# Computed Debye temperature, minimum optical phonon frequency and elastic constant C33 for crystals that contain magnesium

The table that follows gathers 12 crystals that contain magnesium together with their Debye temperature, minimum optical phonon frequency and elastic constant C33. The values are not measured but calculated, with SevenNet-l3i5 as implemented in SevenNet 0.13.0.

```json
[
  {"crystal": "Mg2AlGa3O8", "structure": "R-3m", "elastic Debye temperature (K)": 611.23, "min. optical phonon at Γ (cm⁻¹)": 120.69, "C33 (GPa)": 304.86},
  {"crystal": "Mg5Zn2O7", "structure": "R-3m", "elastic Debye temperature (K)": 658.09, "min. optical phonon at Γ (cm⁻¹)": 71.42, "C33 (GPa)": 283.29},
  {"crystal": "Mg2ScGa3O8", "structure": "R-3m", "elastic Debye temperature (K)": 567.30, "min. optical phonon at Γ (cm⁻¹)": 117.04, "C33 (GPa)": 274.85},
  {"crystal": "Mg4VO5", "structure": "I4/m", "elastic Debye temperature (K)": 724.30, "min. optical phonon at Γ (cm⁻¹)": 211.21, "C33 (GPa)": 245.36},
  {"crystal": "Mg2Zn3O5", "structure": "R3m", "elastic Debye temperature (K)": 448.78, "min. optical phonon at Γ (cm⁻¹)": 61.02, "C33 (GPa)": 216.81},
  {"crystal": "Mg6TeSO12", "structure": "R-3", "elastic Debye temperature (K)": 617.98, "min. optical phonon at Γ (cm⁻¹)": 95.06, "C33 (GPa)": 216.47},
  {"crystal": "Mg2GaNi3", "structure": "R-3m", "elastic Debye temperature (K)": 378.01, "min. optical phonon at Γ (cm⁻¹)": 105.84, "C33 (GPa)": 190.55},
  {"crystal": "MgCdPb2N4", "structure": "I-4", "elastic Debye temperature (K)": 273.39, "min. optical phonon at Γ (cm⁻¹)": 83.44, "C33 (GPa)": 128.66},
  {"crystal": "Mg6TeS5", "structure": "P3m1", "elastic Debye temperature (K)": 313.90, "min. optical phonon at Γ (cm⁻¹)": 33.93, "C33 (GPa)": 82.65},
  {"crystal": "MgSnAs2", "structure": "P3m1", "elastic Debye temperature (K)": 200.75, "min. optical phonon at Γ (cm⁻¹)": 56.25, "C33 (GPa)": 67.06},
  {"crystal": "MgPbTeSe", "structure": "R3m", "elastic Debye temperature (K)": 190.40, "min. optical phonon at Γ (cm⁻¹)": 49.83, "C33 (GPa)": 58.57},
  {"crystal": "MgMn2Te3", "structure": "P-3m1", "elastic Debye temperature (K)": 181.18, "min. optical phonon at Γ (cm⁻¹)": 25.90, "C33 (GPa)": 44.29}
]
```

The minimum optical phonon frequency ranges from 25.90 cm⁻¹ for MgMn2Te3 to 211.21 cm⁻¹ for Mg4VO5. There is a tendency, though not a strict one, for the minimum optical phonon frequency to increase with the elastic constant C33. I note an exception in Mg5Zn2O7 and Mg2GaNi3. Although Mg5Zn2O7 has a higher elastic constant C33 (283.29 GPa) than Mg2GaNi3 (190.55 GPa), its minimum optical phonon frequency of 71.42 cm⁻¹ is lower than the 105.84 cm⁻¹ found for Mg2GaNi3. Averaged over the 6 crystals that contain oxygen, the minimum optical phonon frequency is 112.74 cm⁻¹. For the remaining crystals the mean is 59.20 cm⁻¹.